For 12 crystals of two elements, the heat capacity at 300 K and formation energy were calculated with r2SCAN. The program used was VASP 6.6.1. The table below shows the results.

| crystal | structure | isobaric heat capacity at 300 K (J/(K·mol of atoms)) | formation energy (eV/atom) |
|---|---|---|---|
| Mn3Fe | Cu3Au type | 24.43 | 0.57 |
| Au3Rh | Cu3Au type | 25.90 | 0.16 |
| Os7Re | P-6m2 | 24.23 | -0.05 |
| MnSi | CsCl type | 22.61 | -0.12 |
| AlMo | Cmmm | 22.86 | -0.16 |
| HgTe | zinc blende | 24.64 | -0.19 |
| CoSi | C2/m | 21.73 | -0.41 |
| MoP | Pnma | 22.31 | -0.60 |
| AlNi | Pmmn | 22.69 | -0.63 |
| BaH2 | Pnma | 15.41 | -0.64 |
| TiO2 | I4_1/amd | 18.47 | -3.37 |
| La2O3 | R-3c | 21.94 | -3.71 |

The heat capacity at 300 K is highest for Au3Rh, at 25.90 J/(K·mol of atoms), and lowest for BaH2, at 15.41 J/(K·mol of atoms). The table shows a tendency for the formation energy to increase with the heat capacity at 300 K. Some crystals do not fit this tendency. HgTe and Os7Re do not follow this tendency. HgTe has the higher heat capacity at 300 K (24.64 J/(K·mol of atoms) against 24.23 J/(K·mol of atoms)), but its formation energy is lower (-0.19 eV/atom against -0.05 eV/atom). A further exception is AlNi compared with CoSi. The heat capacity at 300 K of AlNi is higher (22.69 J/(K·mol of atoms) versus 21.73 J/(K·mol of atoms)), while its formation energy is lower (-0.63 eV/atom versus -0.41 eV/atom).